The table below lists band gap, ionisation energy and electron affinity for 7 films with (100) faces, all calculated with HSE06@PBE in GPAW. The geometries come from an earlier relaxation with PBEsol.

| crystal | crystal structure | film | band gap (eV) | ionisation energy (eV) | electron affinity (eV) |
|---|---|---|---|---|---|
| MgTa2O6(100) | P4_2/mnm | 7.1 Å | 5.2 | 9.23 | 4.1 |
| GaNO4(100) | I-4 | 9.1 Å | 5.2 | 9.17 | 4.0 |
| NbAlO4(100) | C2/m | 11.6 Å | 5.4 | 8.95 | 3.6 |
| SiGeN2O(100) | P2_1 | 9.6 Å | 4.4 | 7.73 | 3.3 |
| TeSe5(100) | C2 | 5.3 Å | 0.9 | 6.10 | 5.2 |
| Al2BSbAs2(100) | Imm2 | 7.8 Å | 1.4 | 5.60 | 4.2 |
| Ba2CdAs2(100) | Cmc2_1 | 9.1 Å | 1.1 | 3.77 | 2.7 |

The ionisation energy runs from 3.77 eV for Ba2CdAs2(100) up to 9.23 eV for MgTa2O6(100). The ionisation energy and the band gap tend to go up together: where the ionisation energy is higher, the band gap is mostly larger as well.

The tendency does not hold for MgTa2O6(100) and NbAlO4(100). The ionisation energy is 9.23 eV for MgTa2O6(100) and 8.95 eV for NbAlO4(100), while the band gap is 5.2 eV and 5.4 eV respectively, so the band gap of MgTa2O6(100) is smaller. Averaged over the 4 crystals that contain oxygen, the ionisation energy is 8.77 eV, compared with 5.16 eV for the rest.